# Calculated mean nearest-neighbour distance, minimum optical phonon frequency and Poisson's ratio for crystals that contain tellurium

In this exercise we look at 8 crystals that contain tellurium. Their mean nearest-neighbour distance, minimum optical phonon frequency and Poisson's ratio were calculated with SevenNet-l3i5, using SevenNet 0.13.0, and are listed in the table.

```
crystal             mean nearest-neighbour distance (Å)  min. optical phonon at Γ (cm⁻¹)  Poisson's ratio
Ca4TeCI2 (C2/m)                                   2.794                             44.3             0.24
NaLiY2Te4 (Cm)                                    3.011                             37.9             0.25
Mg5Te4S (R3m)                                     2.707                             27.7             0.32
MgMn2Te3 (P-3m1)                                  2.915                             25.9             0.34
Mg2Cd2TeSe3 (Pmm2)                                2.654                             36.1             0.34
Mg3CdHg2Te6 (Pm)                                  2.836                             16.2             0.34
Hg5TeSe2S2 (Imm2)                                 2.657                             18.3             0.36
Mn2Cd2Te3Se (P3m1)                                2.880                             26.5             0.40
```

A higher Poisson's ratio mostly goes with a lower minimum optical phonon frequency in this table. The tendency does not hold for Mn2Cd2Te3Se and Mg3CdHg2Te6: Mn2Cd2Te3Se has the higher Poisson's ratio, 0.40 against 0.34, but a higher minimum optical phonon frequency, 26.5 cm⁻¹ against 16.2 cm⁻¹. A mean Poisson's ratio of 0.37 is found for the 3 crystals that contain selenium, and one of 0.30 for the others. For the Poisson's ratio, the extremes are Mn2Cd2Te3Se at 0.40 and Ca4TeCI2 at 0.24.